For this sheet I ran r2SCAN+rVV10 calculations in the unnamed code on 12 crystals of space group P3m1. The table gives the resulting shear modulus and lattice parameter a.

```
crystal	shear modulus (GPa)	a (Å)
AlGaPN	57	3.5033
GaInP2	42	3.9873
WMoSe2S2	39	3.2343
Hf2SeS3	27	3.6600
Zn2TeSe	26	4.1393
ZrSeS	24	3.7328
TiSnSeS3	24	3.5810
CdI2	9	4.2466
Cd2AsI	8	4.4844
Sn3I5Br	7	4.4509
PbBr2	7	4.4087
PbI2	7	4.5602
```

The shear modulus and the lattice parameter a tend to move in opposite directions: where the shear modulus is higher, the lattice parameter a is mostly smaller. I note an exception in GaInP2 and TiSnSeS3: GaInP2 has the higher shear modulus (42 GPa, against 24 GPa for TiSnSeS3), while its lattice parameter a of 3.9873 Å is larger than the 3.5810 Å of TiSnSeS3. Averaged over the 4 crystals that contain iodine, the shear modulus is 8 GPa. The remaining crystals average 31 GPa.